## Crystals of space group P4/mmm: elastic constant C33 and elastic constant C12

In this exercise we examine 15 crystals of space group P4/mmm. The table reports their elastic constant C33 and elastic constant C12, each calculated with PET-MAD-S 1.6 as implemented in UPET 0.3.1.

| crystal | C33 (GPa) | C12 (GPa) |
|---|---|---|
| CsSnI2Br | 41.76 | 4.0 |
| RbWP2F | 108.25 | -70.5 |
| Lu6ZnGeC2 | 216.85 | 49.3 |
| Zr2TiZn | 96.09 | 66.4 |
| TaAl | 179.26 | 47.3 |
| Rb2CdPbF6 | 105.55 | 19.9 |
| TiInRu2 | 284.21 | 89.7 |
| Li4BN2Cl | 0.34 | 44.6 |
| CsBr2Cl | 46.40 | 8.5 |
| GaPb2SbO6 | 252.97 | 104.8 |
| NbWCN | 645.82 | 318.0 |
| CsAgClF | 115.05 | 16.9 |
| TaNbCN | 590.13 | 267.2 |
| Cs2AuSbBr6 | 22.12 | 18.8 |
| LiCdAg2 | 80.18 | 58.4 |

A general tendency may be observed here: the higher the elastic constant C12, the higher, as a rule, the elastic constant C33. Consider, as a counterexample, Li4BN2Cl and RbWP2F. The elastic constant C12 is 44.6 GPa for Li4BN2Cl and -70.5 GPa for RbWP2F, whereas the elastic constant C33 is 0.34 GPa and 108.25 GPa, so the elastic constant C33 of Li4BN2Cl is lower despite its higher elastic constant C12. A second exception is found in LiCdAg2 and CsAgClF: LiCdAg2 has the higher elastic constant C12 (58.4 GPa against 16.9 GPa), yet its elastic constant C33 of 80.18 GPa is lower than that of CsAgClF, which is 115.05 GPa.